### Computed density and density of states near the Fermi level of crystals that contain nickel

For 11 crystals that contain nickel, the density and density of states near the Fermi level were computed with the unnamed code using r2SCAN+rVV10. The values are collected in the table below.

```
crystal            density (g/cm³)  DOS within 0.2 eV of the Fermi level (states/eV per atom)
CoNiPtSi3 (R3m)               8.21                                                        0.5
TaNiGe (P6_3mc)              12.17                                                        0.4
InNi3 (I4/mmm)                9.70                                                        1.4
InNi2Cu (I4/mmm)              9.63                                                        0.3
Al4Ni3Pt (Pm)                 7.91                                                        0.3
In3NiPd (P3m1)                9.12                                                        0.3
Ti5Ni3 (P4/mmm)               6.11                                                        1.0
Ni2Si (P-62m)                 7.57                                                        0.3
Al2Ni (P2_1/m)                4.73                                                        0.4
NiCu7 (Fm-3m)                 9.39                                                        0.3
NiSe2 (CdI2 type)             6.61                                                        0.4
```

The highest density in the table, 12.17 g/cm³, belongs to TaNiGe, whereas Al2Ni has the lowest, 4.73 g/cm³. No clear relation between density of states near the Fermi level and density emerges from this table.